The shear modulus, mean nearest-neighbour distance and bulk modulus in the following table are calculated values. They were obtained with EAM in LAMMPS for 15 crystals of space group Pmm2 that contain platinum. The mean atomic mass follows from the formula of each crystal, so it is not a calculated result. Keep in mind that these results do not show whether every crystal here can actually be made, and some are known only from calculations.

| crystal | shear modulus (GPa) | mean atomic mass (u) | mean nearest-neighbour distance (Å) | bulk modulus (GPa) |
|---|---|---|---|---|
| CoNiPt2 | 55.84 | 126.95 | 2.520 | 219 |
| Fe2Ni2AuPt3 | 51.93 | 126.41 | 2.577 | 196 |
| FeCoPt2 | 61.90 | 126.23 | 2.580 | 221 |
| AgPtMo2 | 31.93 | 123.71 | 2.788 | 139 |
| NiPd2Pt | 58.44 | 116.65 | 2.641 | 221 |
| Co2Ni2PdPt3 | 61.25 | 115.86 | 2.568 | 217 |
| CuPtMo2 | 20.04 | 112.63 | 2.731 | 128 |
| Ni2PdPt | 37.29 | 104.72 | 2.563 | 184 |
| Fe3CoNi4Pt4 | 51.22 | 103.46 | 2.536 | 192 |
| Fe2Ni2Pd3Pt | 54.56 | 92.93 | 2.602 | 166 |
| Fe2CoPt | 42.04 | 91.43 | 2.554 | 172 |
| Fe2NiPt | 44.75 | 91.37 | 2.543 | 174 |
| Fe3NiPdPt | 46.19 | 87.95 | 2.545 | 159 |
| Fe2Ni3Pd2Pt | 52.60 | 86.96 | 2.549 | 165 |
| Fe4Ni2PdPt | 47.26 | 80.28 | 2.557 | 155 |

On the whole, the bulk modulus rises with the shear modulus: where the shear modulus is higher, the bulk modulus is mostly higher too. Not every pair fits. Take Fe2Ni3Pd2Pt (shear modulus 52.60 GPa, bulk modulus 165 GPa) and Ni2PdPt (shear modulus 37.29 GPa, bulk modulus 184 GPa): Fe2Ni3Pd2Pt has the higher shear modulus, yet its bulk modulus is lower. On average, the shear modulus is 51.03 GPa for the 11 crystals that contain nickel. For the remaining crystals it is 38.98 GPa. Of all crystals in the table, FeCoPt2 has the highest shear modulus (61.90 GPa), and CuPtMo2 has the lowest shear modulus (20.04 GPa).